Crystals that contain rubidium: effective electron mass and band gap from calculation

For 10 crystals that contain rubidium, the effective electron mass and band gap were computed with PBE in VASP, and the results appear in the table.

```
crystal      structure  electron mass (mₑ)  band gap (eV)
CsRb5Br2O2      I4/mmm                0.31            0.3
Rb5CuSe3         P-62m                0.23            0.4
RbPbI2Br        P4/mmm                0.18            1.5
RbAgI2           P-3m1                0.25            2.1
RbAgBr2          P-3m1                0.30            2.2
CsRbMg2Br6       P-6m2                0.32            3.9
Cs3RbBr2Cl2     I4/mmm                0.41            4.4
Rb2SnF6            P-3                0.70            5.2
RbNa3F4           Cmmm                0.54            5.4
CsRbMg2F6        P-6m2                0.50            6.4
```

Among these crystals, Rb2SnF6 had the largest effective electron mass, at 0.70 mₑ, and RbPbI2Br the smallest, at 0.18 mₑ. Broadly, the crystals with the larger effective electron masses were also those with the larger band gaps. The tendency did not hold for CsRb5Br2O2 and RbPbI2Br. Although CsRb5Br2O2 had the larger effective electron mass, 0.31 mₑ against 0.18 mₑ, its band gap was smaller (0.3 eV against 1.5 eV). Averaged over the 3 crystals that contain fluorine, the effective electron mass came to 0.58 mₑ. For the others it was 0.29 mₑ.

PBE usually gives band gaps that are smaller than those found by measurement.